We calculated the density and mean nearest-neighbour distance of 11 crystals of space group Amm2. The method was PBE, and the program was Quantum ESPRESSO. The mean atomic mass comes from the formula alone, not from the calculations.

| crystal | density (g/cm³) | mean nearest-neighbour distance (Å) | mean atomic mass (u) |
|---|---|---|---|
| Ni3Cu3Sn2 | 9.135 | 2.5837 | 76 |
| Zr2VRu3Si3 | 7.513 | 2.5281 | 69 |
| Ga2In2AsP3 | 4.582 | 2.4658 | 67 |
| Au4SnPbP4 | 9.615 | 2.4116 | 124 |
| Al3InP4 | 3.001 | 2.4018 | 40 |
| Zr3HfC3N | 8.193 | 2.3259 | 63 |
| BaHf2PbO6 | 8.942 | 2.1883 | 80 |
| ZrTi7N4 | 5.177 | 2.0796 | 40 |
| TaSbO5 | 6.432 | 1.9388 | 55 |
| Al3B5C | 3.124 | 1.9129 | 16 |
| SiC7 | 3.356 | 1.5967 | 14 |

As a rule, the mean atomic mass is higher where the density is higher. The rule does not always hold. Compare TaSbO5 and Ga2In2AsP3: density 6.432 g/cm³ and 4.582 g/cm³, mean atomic mass 55 u and 67 u. Here the crystal with the higher density has the lower mean atomic mass, against the trend. The atoms of Ga2In2AsP3 are heavier, yet Ga2In2AsP3 is less dense than TaSbO5. The reason is that they take up more room. The volume per atom is 24.3 Å³ for Ga2In2AsP3 and 14.1 Å³ for TaSbO5. Density is mean atomic mass divided by volume per atom, so the larger volume outweighs the higher mass.